# A comparison of crystals of space group I-4m2 that contain phosphorus by Debye temperature, bulk modulus and formation energy

In the table I have put together the Debye temperature, bulk modulus and formation energy of 12 crystals of space group I-4m2 that contain phosphorus. I calculated every value myself in the unnamed code at the PBEsol level.

```
crystal,elastic Debye temperature (K),bulk modulus (GPa),formation energy (eV/atom)
Ga2CuPS2,384.49,86.28,-0.53
Al2In3P5,354.67,74.53,-0.34
In3AsP2,273.02,63.06,-0.20
Al2InAs2P,341.83,70.92,-0.38
Ga2InP3,374.02,77.89,-0.32
Al5As2P3,458.01,80.86,-0.52
AlGa4P5,447.05,85.40,-0.44
Al2CuPSe2,345.39,78.04,-0.59
AlGa2In2P5,373.39,77.29,-0.34
In5As2P3,268.43,61.72,-0.20
GaIn2As2P,280.89,62.68,-0.22
In2CuPSe2,247.61,64.14,-0.34
```

Crystals with a higher Debye temperature mostly have a higher bulk modulus as well, though this is a tendency and not a strict rule. I noticed at least one case that does not fit. With 458.01 K, the Debye temperature of Al5As2P3 is higher than the 384.49 K of Ga2CuPS2, but the bulk modulus of Al5As2P3 is lower, at 80.86 GPa against 86.28 GPa. The comparison of AlGa2In2P5 with Al2CuPSe2 breaks the tendency too: AlGa2In2P5 has a higher Debye temperature, 373.39 K rather than 345.39 K, but a bulk modulus that is lower, 77.29 GPa rather than 78.04 GPa. Averaged over the 8 crystals that contain indium, the Debye temperature is 314.23 K. For the remaining crystals the average is 408.74 K.